We ran r2SCAN calculations in the unnamed code for 16 crystals of space group Cm, and the table gives their band gap, mean nearest-neighbour distance and density. The mean atomic mass is not a result of the calculations. It follows directly from the formula.

\begin{tabular}{lrrrr}
\hline
crystal & mean atomic mass (u) & band gap (eV) & mean nearest-neighbour distance (Å) & density (g/cm³) \\
\hline
AlGa3Hg2Se4 & 95.3 & 1.779 & 2.701 & 5.70 \\
Sn5SbAs6 & 97.1 & 0.000 & 2.659 & 6.18 \\
ZnHg3Te2S2 & 123.3 & 0.000 & 2.548 & 7.15 \\
Zr2HfTiSi8 & 52.8 & 0.000 & 2.537 & 5.48 \\
ZnCdSe2 & 83.9 & 1.354 & 2.507 & 5.43 \\
Ga6Sb5N & 86.8 & 0.000 & 2.415 & 5.67 \\
Al2GaAs2P & 50.8 & 1.764 & 2.400 & 3.83 \\
Si8Ge3Sn & 46.8 & 0.350 & 2.383 & 3.56 \\
Zn2SeS & 60.4 & 2.181 & 2.363 & 4.76 \\
La5LuO9 & 67.6 & 4.269 & 2.332 & 7.05 \\
AlGa5As3P2N & 56.4 & 0.185 & 2.250 & 4.79 \\
Si7Ge2C & 35.4 & 0.000 & 2.190 & 3.22 \\
ScAlN2 & 25.0 & 1.214 & 2.082 & 4.19 \\
NbVRu2N4 & 50.3 & 0.000 & 2.051 & 8.43 \\
Ta3NbO10 & 56.8 & 2.390 & 1.929 & 6.84 \\
Mg2ZnSi3N6 & 23.5 & 1.807 & 1.775 & 3.66 \\
\hline
\end{tabular}

The largest mean nearest-neighbour distance in the table belongs to AlGa3Hg2Se4, at 2.701 Å. At the other end is Mg2ZnSi3N6, with 1.775 Å. In most pairs, the crystal with the larger mean nearest-neighbour distance also has the higher mean atomic mass.

An exception appears with Si8Ge3Sn (mean nearest-neighbour distance 2.383 Å, mean atomic mass 46.8 u) and Ta3NbO10 (mean nearest-neighbour distance 1.929 Å, mean atomic mass 56.8 u): the crystal with the larger mean nearest-neighbour distance, Si8Ge3Sn, has the lower mean atomic mass. Likewise, Zr2HfTiSi8 has a larger mean nearest-neighbour distance than La5LuO9 (2.537 Å and 2.332 Å), but the mean atomic mass of Zr2HfTiSi8 is lower, at 52.8 u for Zr2HfTiSi8 against 67.6 u for La5LuO9.